We computed mean nearest-neighbour distance and surface energy with PET-OMat-S in UPET for 6 films that contain manganese, and the table gives the results.

| crystal | crystal structure | film | mean nearest-neighbour distance (Å) | surface energy (J/m²) |
|---|---|---|---|---|
| Ba2MnO3(001) | C2/c | 19.0 Å | 2.249 | 0.606 |
| MnFeNiPd(110) | Pmm2 | 6.4 Å | 2.506 | 1.655 |
| LaMnRuSi2(100) | I-4m2 | 4.1 Å | 2.502 | 1.661 |
| LuMnCoSi2(100) | I-4m2 | 7.7 Å | 2.414 | 1.949 |
| NbMn2Al(110) | Heusler | 4.2 Å | 2.527 | 1.966 |
| MnMo(010) | Cmmm | 16.9 Å | 2.560 | 2.563 |

If you compare crystals two at a time, the one with the larger mean nearest-neighbour distance mostly also has the higher surface energy. The tendency does not hold for MnFeNiPd(110) and LuMnCoSi2(100). The mean nearest-neighbour distance is 2.506 Å for MnFeNiPd(110) and 2.414 Å for LuMnCoSi2(100), while the surface energy is 1.655 J/m² and 1.949 J/m² respectively, so the surface energy of MnFeNiPd(110) is lower. The surface energy runs from 0.606 J/m² for Ba2MnO3(001) up to 2.563 J/m² for MnMo(010).